Below you find the bulk modulus, volume per atom and elastic constant C13 of 11 crystals that contain bromine. None of these values were measured. They were calculated with optB88-vdW in CP2K 2026.2.

```
crystal           bulk modulus (GPa)  volume per atom (Å³)  C13 (GPa)
BiSbBr6 (R3)                    12.7                35.364          7
SrIBr (P3m1)                    14.4                40.975          9
Ge3I5Br (P3m1)                  17.7                36.548          9
Ge3I4Br2 (P-3m1)                18.3                35.244         10
BaIBr (P3m1)                    13.3                45.709         10
CdIBr (P3m1)                    19.6                33.345         11
GeIBr (P3m1)                    19.1                33.473         11
SnIBr (P3m1)                    15.8                38.719         11
AuBr (P4_2/ncm)                 20.7                28.099         15
InSnPBr (R3m)                   29.3                28.369         21
Pt2BrN (P-4m2)                 114.4                17.226         99
```

The volume per atom is largest for BaIBr. Its value is 45.709 Å³. The volume per atom is smallest for Pt2BrN. Its value is 17.226 Å³. A pattern appears when we sort by bulk modulus. As the bulk modulus becomes higher, the volume per atom mostly becomes smaller. Some crystals may break the pattern. Be careful with this trend. For SrIBr, the bulk modulus is 14.4 GPa and the volume per atom is 40.975 Å³. For BiSbBr6, the bulk modulus is 12.7 GPa and the volume per atom is 35.364 Å³. Here the higher bulk modulus comes with a volume per atom that is larger. Let us compare averages. The 7 crystals that contain iodine have a mean volume per atom of 37.716 Å³. The rest have a mean volume per atom of 27.264 Å³.